# Single layers compared by density of states near the Fermi level and in-plane Young's modulus

The table below lists the density of states near the Fermi level and in-plane Young's modulus of 10 single layers, as calculated with PBE in CP2K 2026.2.

| crystal | DOS within 0.2 eV of the Fermi level (states/eV per atom) | in-plane Young's modulus (N/m) |
|---|---|---|
| TiTe2 | 0.467 | 42 |
| TiCl2 | 0.754 | 47 |
| ZrTeSe | 0.205 | 49 |
| CrS2 | 0.782 | 61 |
| SiTe2 | 0.477 | 18 |
| ReTe2 | 0.732 | 8 |
| ZrSnSe4 | 0.221 | 45 |
| Ta2SiS2 | 0.334 | 117 |
| NbMoTe4 | 0.737 | 62 |
| TaWTe3S | 0.389 | 88 |

Of all entries, the density of states near the Fermi level is highest for CrS2 and lowest for ZrTeSe, the values being 0.782 states/eV per atom and 0.205 states/eV per atom respectively. The density of states near the Fermi level does not appear to follow the in-plane Young's modulus in any systematic way for the crystals listed here.